## Crystals that contain selenium: volume per atom and density

I calculated the volume per atom and density of 8 crystals that contain selenium with PBEsol. The program used was ABINIT. The results are collected in the table. The mean atomic mass column was not calculated. It comes from the formula of each crystal.

```
crystal,structure,volume per atom (Å³),mean atomic mass (u),density (g/cm³)
Rb2Se3,Cmc2_1,32.4,81.57,4.18
GeBi2Te2Se2,R3m,27.7,129.10,7.73
Sn4PbSe5,I4/mmm,26.7,107.69,6.70
MgZn3Se4,Cm,23.3,67.04,4.78
Ga2CuAgSe4,I-4,22.9,78.34,5.68
Mg2Zn2SeS3,P3m1,21.7,44.32,3.40
Y3BiSe2O4,Amm2,17.4,69.76,6.66
SeO2,P4_32_12,14.2,36.99,4.32
```

- Most crystals with a higher mean atomic mass also show a higher density. This does not have to hold for every pair.
- One exception can be seen when Rb2Se3 is compared with MgZn3Se4. Rb2Se3 has the higher mean atomic mass, 81.57 u against 67.04 u. But its density is lower, 4.18 g/cm³ against 4.78 g/cm³.
- The atoms of Rb2Se3 are heavier, but Rb2Se3 is still less dense than MgZn3Se4. The reason is that its atoms take up more room. The volume per atom is 32.4 Å³ for Rb2Se3 and 23.3 Å³ for MgZn3Se4. Density is mean atomic mass divided by volume per atom, so the larger volume decides it.